The table lists the volume per atom and maximum zone-centre phonon frequency without LO shift of 16 crystals that contain cadmium, calculated with SevenNet-l3i5 in SevenNet 0.13.0. Unlike the other columns, the mean atomic mass needs no calculation and follows from the formula.

| crystal | structure | mean atomic mass (u) | volume per atom (Å³) | max. phonon at Γ, no LO shift (cm⁻¹) |
|---|---|---|---|---|
| CdTe | wurtzite | 120.0 | 36.40 | 132.68 |
| MgZn2CdTe4 | Cm | 97.2 | 32.45 | 240.29 |
| MnCdTeSe | Cm | 93.5 | 30.61 | 190.04 |
| Cd4TeSeS2 | P3m1 | 90.0 | 29.50 | 266.94 |
| Cd2PbS3 | Imm2 | 88.0 | 29.19 | 249.85 |
| Cd2AuPtPb2 | F222 | 171.9 | 24.11 | 150.14 |
| Mg2ZnCdSe4 | P4/mmm | 67.8 | 21.44 | 183.81 |
| YCd4BiO4 | P4/mmm | 81.2 | 19.37 | 407.35 |
| Li2InCd | Heusler | 60.3 | 18.82 | 279.26 |
| CdCoSi2As2 | R3m | 62.9 | 17.62 | 364.87 |
| CaZnCdO3 | P3m1 | 44.3 | 15.78 | 513.30 |
| ZnCdO2 | P-4m2 | 52.4 | 14.60 | 480.35 |
| Tl2Cd2CuO6 | I4/mmm | 72.1 | 14.06 | 806.45 |
| HfCd2O4 | Pbam | 66.8 | 13.38 | 635.85 |
| Li2CdGeO4 | C2/m | 32.9 | 10.78 | 577.78 |
| ZnCdH4 | Cmmm | 30.3 | 10.21 | 1310.88 |

The highest maximum zone-centre phonon frequency without LO shift in the table belongs to ZnCdH4 (1310.88 cm⁻¹), the lowest to CdTe (132.68 cm⁻¹). Crystals with a larger volume per atom mostly have a lower maximum zone-centre phonon frequency without LO shift. The tendency does not hold for MgZn2CdTe4 and Cd2AuPtPb2. With a volume per atom of 32.45 Å³ against 24.11 Å³, MgZn2CdTe4 still has a maximum zone-centre phonon frequency without LO shift of 240.29 cm⁻¹, which is higher than the 150.14 cm⁻¹ of Cd2AuPtPb2. Cd4TeSeS2 and Mg2ZnCdSe4 form a further exception. Cd4TeSeS2's volume per atom is larger, at 29.50 Å³ against 21.44 Å³, and still its maximum zone-centre phonon frequency without LO shift is higher: 266.94 cm⁻¹ against 183.81 cm⁻¹ for Mg2ZnCdSe4.

Whether all of these crystals can actually be made is not settled by calculations like these. Some exist only on paper.